### Formation energy, density and mean nearest-neighbour distance for a set of crystals that contain copper

We calculated the formation energy, density and mean nearest-neighbour distance of 7 crystals that contain copper. The method was MS1, and the program was VASP. The mean atomic mass comes from the formula alone, not from the calculations.

```
crystal	formation energy (eV/atom)	mean atomic mass (u)	density (g/cm³)	mean nearest-neighbour distance (Å)
Ti2CuMo (P4/mmm)	-0.154	64	7.03	2.69
CdCu2SiTe4 (I-42m)	-0.164	97	5.85	2.59
Al2CuIr (Heusler)	-0.647	77	9.70	2.58
Cu2Rh (Immm)	0.116	77	10.42	2.57
Cu2Ag (Immm)	0.094	78	9.84	2.56
Al3Cu2Ru (P4/mmm)	-0.508	52	6.55	2.56
Cu2Ru (Immm)	0.330	76	10.38	2.48
```

- The formation energy ranges from -0.647 eV/atom for Al2CuIr to 0.330 eV/atom for Cu2Ru.
- In most cases, a crystal with a higher density also has a higher formation energy. This is a tendency, not a law.
- CdCu2SiTe4 and Al2CuIr are a counterexample. With 9.70 g/cm³ against 5.85 g/cm³, Al2CuIr has the higher density. But its formation energy is lower: -0.647 eV/atom, against -0.164 eV/atom for CdCu2SiTe4.
- Al2CuIr and Cu2Ag are close in density, with 9.70 g/cm³ and 9.84 g/cm³. In formation energy they are far apart, at -0.647 eV/atom and 0.094 eV/atom.